Computed elastic constant C11, longitudinal speed of sound and elastic constant C33 of crystals that contain nickel

Listed below are 10 crystals that contain nickel together with their elastic constant C11, longitudinal speed of sound and elastic constant C33. These quantities were computed with EAM, and the calculations were run in LAMMPS 22 Jul 2025.

| crystal | structure | C11 (GPa) | longitudinal speed of sound (km/s) | C33 (GPa) |
|---|---|---|---|---|
| Co2Ni9Pt | P4/mmm | 248 | 5.3 | 240.63 |
| NiPd | NiAs type | 225 | 4.4 | 206.19 |
| Fe4Ni2PdPt | P4/mmm | 175 | 4.4 | 189.16 |
| FeCoNi2 | I-4m2 | 199 | 5.3 | 190.55 |
| CoNiPd | P3m1 | 255 | 4.9 | 268.93 |
| Fe3Ni4Pt | P4/mmm | 295 | 4.7 | 206.82 |
| CoNiPt | I4mm | 291 | 4.3 | 197.92 |
| Ta2Ni | I4/mcm | 231 | 3.9 | 194.46 |
| FeCo2Ni | P4mm | 273 | 5.3 | 186.47 |
| Fe3Co4Ni5 | P4/mmm | 195 | 5.3 | 194.67 |

The longitudinal speed of sound does not follow the elastic constant C11 in any recognizable way across the crystals listed. On average, the longitudinal speed of sound is 5.1 km/s for the 6 crystals that contain cobalt and 4.4 km/s for the others.